Net spin moment per atom and surface energy in films with (101) faces

None of the numbers in this table were measured. They are the net spin moment per atom and surface energy of 11 films with (101) faces, computed with PBEsol in the unnamed plane-wave code.

| crystal | crystal structure | film | net moment per atom (μB) | surface energy (J/m²) |
|---|---|---|---|---|
| NbNiGe2(101) | P4/nmm | 10.1 Å | 0.00 | 1.95 |
| V2AlFe3(101) | P4/mmm | 10.8 Å | 0.13 | 3.22 |
| Al4GaCo5(101) | P4/mmm | 11.1 Å | 0.16 | 2.93 |
| VO2(101) | P4_2/mnm | 7.2 Å | 0.33 | 1.09 |
| FeBi2(101) | I4/mcm | 6.5 Å | 0.76 | 0.51 |
| BaMn2P2(101) | I4/mmm | 7.2 Å | 0.84 | 1.39 |
| RbFe2Bi2(101) | I4/mmm | 10.5 Å | 0.95 | 0.61 |
| GdNbO4(101) | I4_1/a | 14.2 Å | 1.17 | 1.06 |
| MnAl(101) | P4/mmm | 6.4 Å | 1.29 | 2.03 |
| FeNi(101) | P4/mmm | 10.1 Å | 1.64 | 2.56 |
| EuFe2As2(101) | I4/mmm | 11.0 Å | 1.65 | 1.52 |

Of all the crystals in the table, V2AlFe3(101) has the highest surface energy, at 3.22 J/m², and FeBi2(101) has the lowest, at 0.51 J/m². Knowing the surface energy of a crystal here tells us little about its net spin moment per atom. Of the crystals in the table, 3 contain aluminium. Their mean surface energy is 2.73 J/m², against 1.34 J/m² for the others.